Calculations with MACE-MPA-0 in MACE provide the surface energy and mean nearest-neighbour distance of 9 films that contain nitrogen, which are set out in the table below.

| crystal | crystal structure | film | surface energy (J/m²) | mean nearest-neighbour distance (Å) |
|---|---|---|---|---|
| VWCN(11-20) | R3m | 6.0 Å | 2.042 | 1.989 |
| AlGaB2N4(11-20) | P3m1 | 7.2 Å | 0.512 | 1.605 |
| MoN(11-20) | WC type | 4.3 Å | 1.991 | 2.028 |
| ThN(001) | rock salt | 10.2 Å | 1.038 | 2.443 |
| B3AsN2(100) | Imm2 | 5.7 Å | −1.060 | 1.544 |
| TiMo3CN(010) | Imm2 | 6.4 Å | 2.051 | 2.042 |
| Ca2N(10-11) | R-3m | 9.1 Å | 0.608 | 2.357 |
| Sc2VN3(10-10) | P-3m1 | 7.9 Å | 1.987 | 2.048 |
| AlBN2(010) | Cm | 4.0 Å | 2.092 | 1.528 |

- Within this set, AlBN2(010) has the highest surface energy, at 2.092 J/m², whereas B3AsN2(100) has the lowest surface energy, at −1.060 J/m².
- For the crystals considered here, knowing the mean nearest-neighbour distance says little about the surface energy, as no consistent relation between them can be seen.
- Averaging the surface energy separately gives 0.515 J/m² for the 3 crystals that contain boron and 1.619 J/m² for the rest of the table.
- B3AsN2(100) and AlBN2(010) have nearly the same mean nearest-neighbour distance, 1.544 Å and 1.528 Å, yet their values of surface energy differ clearly, at −1.060 J/m² and 2.092 J/m².